## Films with (110) faces and their work function and density of states near the Fermi level

GPAW 26.7.0 was used with RPBE for all entries. The table holds work function and density of states near the Fermi level. It covers 11 films with (110) faces. The structures came from an earlier relaxation. That relaxation used PBEsol.

| crystal | crystal structure | film | work function (eV) | DOS within 0.2 eV of the Fermi level (states/eV per atom) |
|---|---|---|---|---|
| PtRh(110) | P4/mmm | 11.6 Å | 5.182 | 1.783 |
| TiAlCo2(110) | – | 8 Å, Ti at the surface | 4.498 | 0.920 |
| Au2W3(110) | – | 11 Å, Au at the surface | 4.843 | 0.707 |
| W(110) | – | 11 Å, W at the surface | 4.629 | 0.686 |
| BaMnAu2(110) | P4/mmm | 7.3 Å | 2.381 | 0.612 |
| Nb3VC4(110) | – | 13 Å, V at the surface | 4.088 | 0.510 |
| AlNi(110) | CsCl type | 8.1 Å | 4.628 | 0.493 |
| CoSi2(110) | – | 11 Å, Si at the surface | 4.782 | 0.451 |
| NbC(110) | – | 13 Å, Nb at the surface | 3.701 | 0.442 |
| RuSi(110) | CsCl type | 8.2 Å | 4.759 | 0.434 |
| MnCoB4(110) | Pmm2 | 9.4 Å | 5.023 | 0.381 |

The top value of the work function belongs to PtRh(110): 5.182 eV. The bottom value belongs to BaMnAu2(110): 2.381 eV. The work function and the density of states near the Fermi level show no clear relation in this table.